## A comparison of lattice parameter a and density of states near the Fermi level for crystals of space group P3m1 that contain carbon

The 10 crystals of space group P3m1 that contain carbon in the table below are compared by their lattice parameter a and density of states near the Fermi level, which were computed with Quantum ESPRESSO at the LDA level. It should be said that the mean atomic mass does not come from the calculations but simply from the formula of each crystal.

| crystal | a (Å) | mean atomic mass (u) | DOS within 0.2 eV of the Fermi level (states/eV per atom) |
|---|---|---|---|
| VMoSi2C4 | 3.073 | 31.39 | 0.45 |
| HfMoSi2C4 | 3.169 | 47.33 | 0.29 |
| WMoSi2C4 | 3.069 | 48.00 | 0.39 |
| Ti2GeSnC2 | 3.352 | 51.85 | 0.47 |
| TiNb2WC4 | 3.580 | 58.20 | 0.55 |
| TaSiC2 | 3.173 | 58.26 | 0.50 |
| WSiC2 | 3.069 | 58.99 | 0.26 |
| GePbC2 | 3.391 | 75.96 | 0.24 |
| Hf2GeSnC2 | 3.441 | 95.39 | 0.34 |
| HfMoC | 3.087 | 95.48 | 0.69 |

The density of states near the Fermi level ranges from 0.24 states/eV per atom for GePbC2, which has the lowest density of states near the Fermi level, up to 0.69 states/eV per atom for HfMoC, which has the highest density of states near the Fermi level. For these crystals, the lattice parameter a and the density of states near the Fermi level vary without any clear connection to each other. In terms of lattice parameter a, HfMoSi2C4 and TaSiC2 are almost the same (3.169 Å against 3.173 Å), whereas their density of states near the Fermi level is clearly different (0.29 states/eV per atom against 0.50 states/eV per atom).